The following ionisation energy, minimum direct gap and electron affinity of 11 films that contain oxygen were calculated with CP2K at the PBE+D4 level. The crystal structures were relaxed beforehand with PBEsol.

```
crystal	crystal structure	film	ionisation energy (eV)	minimum direct gap (eV)	electron affinity (eV)
Ca4P2O(100)	I4/mmm	11.1 Å	2.88	0.2	2.69
Sr4Sb2O(100)	I4/mmm	4.9 Å	2.99	0.9	2.13
SrO(001)	rock salt	12.8 Å	3.54	2.7	0.86
Ag2O(111)	Pn-3m	5.4 Å	5.38	0.7	4.67
ZnO(10-10)	wurtzite	11.2 Å	5.84	1.0	4.88
AlBiO3(11-20)	R3c	10.7 Å	5.96	2.3	3.81
Li2HIO(001)	Pnma	6.5 Å	5.97	4.1	1.93
KLaC2O6(010)	Cm	7.8 Å	6.36	4.3	2.02
Cs2BrClO6(010)	Cm	6.4 Å	6.41	4.4	2.05
CaSb2O6(11-20)	P-31m	10.5 Å	7.11	1.7	5.40
SiO2(101)	rutile	6.8 Å	7.29	4.6	2.69
```

A larger minimum direct gap generally goes with a higher ionisation energy across these crystals. Compare Li2HIO(001) with CaSb2O6(11-20): the minimum direct gap is 4.1 eV against 1.7 eV, while the ionisation energy is 5.97 eV against 7.11 eV, so the ionisation energy of Li2HIO(001) is lower despite its larger minimum direct gap. The ionisation energy of SiO2(101), 7.29 eV, is the highest ionisation energy listed, while that of Ca4P2O(100), 2.88 eV, is the lowest ionisation energy.